**Calculated values: effective hole mass and band gap of crystals that contain oxygen**

Listed here are the effective hole mass and band gap of 9 crystals that contain oxygen. Each value was computed with LDA in Quantum ESPRESSO.

```
crystal            hole mass (mₑ)  band gap (eV)
Mn2P2O7 (P2_1/c)              1.6           1.27
CaHfO3 (Pnma)                 0.8           4.59
GeSnO3 (Amm2)                 1.5           1.40
K2Li8TaNbO10 (P1)             2.2           4.17
CaTiO3 (Pnma)                 0.7           2.43
SnO2 (rutile)                 1.4           1.15
Ca4Se3O (Pm-3m)               0.5           1.78
SbPO5 (C2/c)                  2.6           3.00
ZrCO4 (I4_1/amd)              2.1           4.27
```

Of these crystals, CaHfO3 has the largest band gap, at 4.59 eV. SnO2 has the smallest band gap, at 1.15 eV. Knowing the band gap of a crystal here says little about its effective hole mass. Measured band gaps are usually larger than those calculated with LDA.